Computed effective electron mass and effective hole mass of selected crystals that contain platinum

This table contains calculated values of effective electron mass and effective hole mass for 7 crystals that contain platinum. All calculations were done in VASP 6.6.1 using r2SCAN. Structural relaxation had been carried out beforehand with PBE+D3(BJ).

\begin{tabular}{lrr}
\hline
crystal & electron mass (mₑ) & hole mass (mₑ) \\
\hline
PtSnSe2S2 (Pm) & 0.71 & 0.33 \\
PtSnSe2S2 (P2/m) & 0.66 & 0.33 \\
PtSnS4 (P2/m) & 0.46 & 0.51 \\
ZrPtS4 (P2/m) & 0.45 & 0.54 \\
HfPtSe3S (Cm) & 0.47 & 0.54 \\
HfPtS4 (P2/m) & 0.43 & 0.59 \\
PtSn2S6 (P-3m1) & 0.42 & 1.62 \\
\hline
\end{tabular}

Averaged over the 3 crystals that contain selenium, the effective hole mass is 0.40 mₑ, compared with 0.82 mₑ for the remaining crystals. A larger effective hole mass usually goes together with a smaller effective electron mass in this table. This does not hold for HfPtSe3S and PtSnS4: HfPtSe3S has the larger effective hole mass of the two, 0.54 mₑ compared with 0.51 mₑ, while its effective electron mass of 0.47 mₑ is larger than the 0.46 mₑ of PtSnS4.